### Density of states near the Fermi level and c-axis product of resistivity and mean free path across a set of crystals of space group P-3m1

These 13 crystals of space group P-3m1 are listed with their density of states near the Fermi level and c-axis product of resistivity and mean free path, which we calculated with PBE in VASP.

```
crystal   DOS within 0.2 eV of the Fermi level (states/eV per atom)  c-axis product of resistivity and mean free path (×10⁻¹⁶ Ω m²)
NiRu                                                            1.5                                                            5.07
Cu2Pt3                                                          1.3                                                            6.71
ZrTi2N3                                                         0.4                                                            7.26
Al3CoRu2                                                        0.7                                                            8.49
LaZn2Al2                                                        0.8                                                           11.29
TiAl2Ru3                                                        0.6                                                           11.63
CoAg                                                            0.6                                                           13.07
YCd2Ge2                                                         0.4                                                           15.38
Al3Co2Rh                                                        0.4                                                           17.21
Al3Pd2                                                          0.2                                                           18.34
In3Ni2                                                          0.4                                                           19.41
Zr2TiC3                                                         0.2                                                           25.25
YAl2Ge2                                                         0.3                                                           84.84
```

The largest c-axis product of resistivity and mean free path belongs to YAl2Ge2, at 84.84 ×10⁻¹⁶ Ω m², and the smallest c-axis product of resistivity and mean free path to NiRu, at 5.07 ×10⁻¹⁶ Ω m². Density of states near the Fermi level and c-axis product of resistivity and mean free path roughly move against each other: where the density of states near the Fermi level is higher, the c-axis product of resistivity and mean free path is mostly smaller. Take TiAl2Ru3 and ZrTi2N3: the density of states near the Fermi level is higher for TiAl2Ru3 (0.6 states/eV per atom against 0.4 states/eV per atom), but the c-axis product of resistivity and mean free path is larger (11.63 ×10⁻¹⁶ Ω m² against 7.26 ×10⁻¹⁶ Ω m²).